## Point defects in crystals that contain lithium: gap between filled and empty levels and maximum atomic spin moment

Calculations with GPAW at the HSE06@PBE level have now been completed for 8 point defects in crystals that contain lithium, and the table gives their gap between filled and empty levels and maximum atomic spin moment. Relaxation of the structures had been done with r2SCAN before this step.

| crystal | crystal structure | defect | gap between filled and empty levels (eV) | max. spin moment of an atom (μB) |
|---|---|---|---|---|
| LiInS2 | I-42d | 6.25% Sb | 1.025 | 0.285 |
| LiBr | rock salt | Br vacancy, cell of 53 atoms | 1.065 | 0.012 |
| LiTaO3 | R3c | Hg-doped, cell of 70 atoms | 1.231 | 0.359 |
| LiHS | Pmc2_1 | P-doped, cell of 24 atoms | 1.557 | 0.289 |
| Li2GeO3 | Cmc2_1 | F-doped, cell of 36 atoms | 1.592 | 0.209 |
| KLiTa2O6 | R3 | Ta vacancy (site 1 of 2), cell of 29 atoms | 2.370 | 0.670 |
| LiBO2 | P2_1/c | Cl-doped, cell of 32 atoms | 2.475 | 0.111 |
| Li3PO4 | Pmn2_1 | F-doped, cell of 32 atoms | 2.776 | 0.272 |

At 2.776 eV, the gap between filled and empty levels of F-doped Li3PO4 is the largest in the set, while LiInS2 with 6.25% Sb comes lowest with 1.025 eV. Here, gap between filled and empty levels seems unrelated to maximum atomic spin moment. The 5 crystals that contain oxygen have a mean gap between filled and empty levels of 2.089 eV, and the others one of 1.216 eV.